## Table of density and volume per atom for crystals that contain nickel

The table lists the density and volume per atom of 8 crystals that contain nickel, as calculated with PET-OMAD-S in UPET 0.3.1. The mean atomic mass is derived from the chemical formula rather than from the calculations.

```
crystal    structure  mean atomic mass (u)  density (g/cm³)  volume per atom (Å³)
AlNi2          P-3m1                  48.1             7.14                 11.19
NiCuRu          Fmm2                  74.4            10.27                 12.03
NiWSi           Amm2                  90.2            12.30                 12.17
CoNi2Si6      I4/mmm                  38.3             4.98                 12.77
TaNi2         I4/mmm                  99.4            12.93                 12.77
AlNiCuMo        Pmmm                  61.3             7.94                 12.82
TaGaNi2      Heusler                  92.0            11.87                 12.87
FeNi4CuS8      F-43m                  43.6             5.01                 14.45
```

No clear relation between the volume per atom and the density is seen in this table. In g/cm³, density equals 1.6605 times the mean atomic mass in u over the volume per atom in Å³. The volume per atom is largest for FeNi4CuS8 and smallest for AlNi2, with values of 14.45 Å³ and 11.19 Å³ respectively. Values of density of 7.94 g/cm³ for AlNiCuMo and 11.87 g/cm³ for TaGaNi2 are found, despite nearly equal values of volume per atom of 12.82 Å³ and 12.87 Å³.